**Computed maximum atomic spin moment and density of states near the Fermi level for point defects in crystals that contain zirconium**

The table lists the maximum atomic spin moment and density of states near the Fermi level of 6 point defects in crystals that contain zirconium, all calculated with PBE+D3(BJ) in GPAW.

```
crystal    crystal structure                      defect  max. spin moment of an atom (μB)  DOS within 0.4 eV of the Fermi level (states/eV per atom)
ZrTiCl6                P-31m                    16.7% Se                             0.043                                                        0.2
ZrCl3               P6_3/mcm  Ti-doped, cell of 24 atoms                             0.451                                                        0.3
ZrMoS4                 P-6m2   V-doped, cell of 24 atoms                             0.799                                                        0.2
ZrWS4                  P-6m2   V-doped, cell of 24 atoms                             0.808                                                        0.2
ZrNbMo2S8               P3m1  Fe-doped, cell of 36 atoms                             1.256                                                        0.4
ZrTiTe4                 P2/m   V-doped, cell of 24 atoms                             1.506                                                        0.5
```

The table shows a tendency for the density of states near the Fermi level to increase along with the maximum atomic spin moment. V-doped ZrWS4 and Ti-doped ZrCl3 run against this trend: V-doped ZrWS4 has the larger maximum atomic spin moment (0.808 μB against 0.451 μB), yet its density of states near the Fermi level is lower, 0.2 states/eV per atom against 0.3 states/eV per atom. ZrTiCl6 with 16.7% Se has the smallest maximum atomic spin moment of the set and V-doped ZrTiTe4 the largest, with 0.043 μB and 1.506 μB.